A table of densities for crystals of two elements

Using PBE+D2 in JDFTx, we obtained the densities of 6 crystals of two elements. The table shows them. Unlike the other columns, the mean atomic mass needs no calculation. The formula gives it.

| crystal | density (g/cm³) | mean atomic mass (u) |
|---|---|---|
| MgB2 (P6/mmm) | 2.7 | 15 |
| RbBr (rock salt) | 3.3 | 83 |
| InP (wurtzite) | 4.9 | 73 |
| SnS (Cmcm) | 5.3 | 75 |
| HgS (zinc blende) | 7.7 | 116 |
| HgS (rock salt) | 9.6 | 116 |

In most cases, a higher mean atomic mass goes with a higher density. An exception is RbBr. Its mean atomic mass of 83 u is higher than the 73 u of InP. Its density of 3.3 g/cm³ is lower than the 4.9 g/cm³ of InP. RbBr is less dense than InP despite its heavier atoms. The reason is the room they take up: the volume per atom is 41.57 Å³, against 24.90 Å³ for InP. HgS (rock salt) has the highest density, 9.6 g/cm³. MgB2 has the lowest density, 2.7 g/cm³. The 3 crystals that contain sulfur have a mean density of 7.5 g/cm³. The others have a mean of 3.6 g/cm³.